Using the unnamed code with r2SCAN+D3(BJ), we calculated the minimum direct gap and formation energy of 13 crystals that contain niobium. The results are tabulated here.

```
crystal	structure	minimum direct gap (eV)	formation energy (eV/atom)
LuNbO4	I4_1/a	4.3	-3.454
NbF5	I4/m	5.1	-3.263
Sr3LiNbO6	R-3c	3.9	-3.063
Ta3NbO10	Pm	3.3	-3.018
LiNbO3	R-3c	3.1	-2.787
NbBr2O	C2	1.3	-1.901
NbCl5	I4/m	2.0	-1.450
NbBr5	I4/m	1.4	-1.126
Nb2SeS3Br4	Cm	1.4	-1.117
Nb2Sn3S10	C2/m	0.3	-0.810
NbIr2BiS8	Pmn2_1	0.4	-0.657
NbSbS4	I-4	0.7	-0.549
NbAsS4	I-4	0.5	-0.486
```

We find the smallest minimum direct gap for Nb2Sn3S10, 0.3 eV, and the largest for NbF5, 5.1 eV. The data show a tendency for minimum direct gap to be smaller where formation energy is higher. Compared with Nb2Sn3S10, NbSbS4 has a higher formation energy (-0.549 eV/atom versus -0.810 eV/atom) and yet a larger minimum direct gap (0.7 eV versus 0.3 eV).